Crystals of four elements: minimum optical phonon frequency and density

Below are minimum optical phonon frequency and density of 12 crystals of four elements, all computed with PET-OMAD-S in UPET.

| crystal | structure | min. optical phonon at Γ (cm⁻¹) | density (g/cm³) |
|---|---|---|---|
| NaLiLa2Se4 | P4/mmm | -134 | 4.83 |
| SnPbTeS | Pmm2 | -120 | 6.91 |
| CsCdIBr2 | P4/mmm | 14 | 4.97 |
| Cu3Au4PdSn4 | C2/m | 19 | 12.07 |
| BaPb3Se2S2 | R-3m | 31 | 7.11 |
| Ca2TiGeAs4 | I-4 | 59 | 4.22 |
| Sc2Ta2GaAs | F222 | 73 | 9.37 |
| ZrTi2W3N6 | P3m1 | 75 | 11.25 |
| TaNbAsP | Cm | 92 | 9.65 |
| Al2GaBN4 | Pm | 94 | 4.17 |
| ZrHf3CN3 | Pm | 124 | 12.09 |
| ZrHfTi2Si8 | Cm | 125 | 5.44 |

Here minimum optical phonon frequency says little about density. Density ranges from 4.17 g/cm³ for Al2GaBN4 to 12.09 g/cm³ for ZrHf3CN3. With almost equal minimum optical phonon frequencies, 124 cm⁻¹ and 125 cm⁻¹, ZrHf3CN3 and ZrHfTi2Si8 still differ clearly in density: 12.09 g/cm³ against 5.44 g/cm³. The table gives imaginary frequencies with a minus sign. Their presence means that the structure is not stable in this form.